## The band gap, electron affinity and surface energy of films that contain phosphorus

For 12 films that contain phosphorus, the following table gives the band gap, electron affinity and surface energy. All values were calculated with PBE, using Quantum ESPRESSO.

| crystal | crystal structure | film | band gap (eV) | electron affinity (eV) | surface energy (J/m²) |
|---|---|---|---|---|---|
| AlGa2P2N(100) | Imm2 | 5.5 Å | 0.3 | 4.721 | 0.935 |
| Al2GaP3(010) | Cc | 17.5 Å | 1.2 | 4.431 | 0.814 |
| Al2AsP(100) | P-4m2 | 13.9 Å | 0.9 | 4.530 | 0.795 |
| Ga5AsP4(100) | Imm2 | 5.9 Å | 0.5 | 4.847 | 0.754 |
| Ga3In2P5(010) | Cm | 8.0 Å | 1.3 | 3.965 | 0.629 |
| SrZnPF(100) | P4/nmm | 4.0 Å | 1.3 | 3.165 | 0.603 |
| Mg2PCl(11-20) | P3m1 | 9.9 Å | 1.5 | 3.539 | 0.579 |
| Al2In3As4P(11-20) | R3m | 6.3 Å | 0.5 | 4.622 | 0.536 |
| Al2SbP(11-20) | R3m | 12.4 Å | 0.6 | 4.231 | 0.516 |
| Ga2In3As4P(11-20) | R3m | 6.3 Å | 0.5 | 4.477 | 0.511 |
| In2AsP(110) | I-42d | 8.6 Å | 1.0 | 4.085 | 0.501 |
| SrIn2SbP(11-20) | P6_3mc | 4.4 Å | 0.5 | 3.249 | 0.414 |

The largest electron affinity in the table belongs to Ga5AsP4(100), at 4.847 eV, and the smallest to SrZnPF(100), at 3.165 eV. Crystals with a larger band gap mostly have a smaller electron affinity.

An exception is Al2GaP3(010): its band gap is larger than that of SrIn2SbP(11-20) (1.2 eV against 0.5 eV), yet its electron affinity is larger (4.431 eV against 3.249 eV). If we separate the 5 crystals that contain arsenic from the rest, we find a mean electron affinity of 4.512 eV for them and of 3.900 eV for the others.